Listed below are 7 point defects in crystals that contain beryllium with their density of states near the Fermi level and maximum shift of a host atom. All values were computed with PBE using GPAW 26.7.0.

```
crystal   crystal structure                                                                                defect  DOS within 0.4 eV of the Fermi level (states/eV per atom)  max. shift of a host atom (Å)
CaBe2Ge2             P4/nmm                                     Ge-on-Be antisite (5-fold site), cell of 30 atoms                                                       0.17                           0.23
Be4AlCu                Imm2  Be vacancy (12-fold site), −4.5% biaxial strain in the (110) plane, cell of 35 atoms                                                       0.19                           0.10
LiBe2           cubic Laves                                                   Li-on-Be antisite, cell of 48 atoms                                                       0.27                           0.13
HfMnBe24               C2/m                                           Be vacancy (site 3 of 10), cell of 25 atoms                                                       0.22                           0.13
ZnBe4Cu               F-43m                                                          Cu vacancy, cell of 47 atoms                                                       0.16                           0.08
BeGeAsP                  Pm                                     Be-on-Ge antisite (site 2 of 2), cell of 32 atoms                                                       0.19                           0.22
TiBe12               I4/mmm                                           Be vacancy (10-fold site), cell of 25 atoms                                                       0.22                           0.09
```

At the two ends of the range in maximum shift of a host atom stand the Ge-on-Be antisite in CaBe2Ge2, with 0.23 Å, and the Cu vacancy in ZnBe4Cu, with 0.08 Å. The density of states near the Fermi level and the maximum shift of a host atom show no evident connection here.